Crystals that contain oxygen: band gaps

We calculated the band gaps of 7 crystals that contain oxygen with PBE, using GPAW 26.7.0, and collected the results in the table. The structures themselves were relaxed with PBEsol, not with the method used for the values. You can get the mean atomic mass from the formula alone, without any calculation of the crystal.

| crystal | structure | mean atomic mass (u) | band gap (eV) |
|---|---|---|---|
| Sc2Ti2O7 | C2/m | 27.1 | 3.7 |
| ZrSi3O8 | Cmmm | 25.3 | 2.7 |
| LaTaO4 | Cmmm | 64.0 | 2.4 |
| SiSn3O8 | Immm | 42.7 | 1.2 |
| Ba2CuWO6 | I4/mmm | 61.8 | 0.0 |
| ZnAl2SiO6 | P4/mmm | 24.3 | 0.0 |
| VRuO4 | Cmmm | 36.0 | 0.0 |

Knowing the mean atomic mass of a crystal here tells you little about its band gap.